The table below lists the calculated mean nearest-neighbour distance and formation energy of 15 crystals that contain sulfur, obtained with rev-vdW-DF2 in VASP.

| crystal | structure | mean nearest-neighbour distance (Å) | formation energy (eV/atom) |
|---|---|---|---|
| Ag2C2SN2O | Pm | 1.477 | -0.0037 |
| Re4TeSe5S2 | P3m1 | 2.518 | -0.1109 |
| GeS2 | P3_121 | 2.252 | -0.3410 |
| Bi4Te3S3 | R3m | 2.972 | -0.3582 |
| ZnPbS2 | P-6m2 | 2.477 | -0.4998 |
| SnPbSeS | Amm2 | 2.726 | -0.5276 |
| Ga3InSe3S | P3m1 | 2.494 | -0.5558 |
| CrSiS3 | R-3 | 2.218 | -0.7093 |
| NbW3Se3S5 | Pm | 2.467 | -0.7439 |
| WSeS | Imm2 | 2.457 | -0.7595 |
| Mo2SeS3 | P2_1/m | 2.429 | -0.9468 |
| TiW3SeS7 | P3m1 | 2.430 | -0.9935 |
| Ti3MoSe6S2 | P3m1 | 2.517 | -0.9989 |
| NbW2MoS8 | Pmm2 | 2.420 | -1.0428 |
| HfSeS | P6_3mc | 2.604 | -1.3423 |

Reading down the column, Bi4Te3S3 has the largest mean nearest-neighbour distance, 2.972 Å, and Ag2C2SN2O the smallest, 1.477 Å. No clear connection between formation energy and mean nearest-neighbour distance can be read from these values.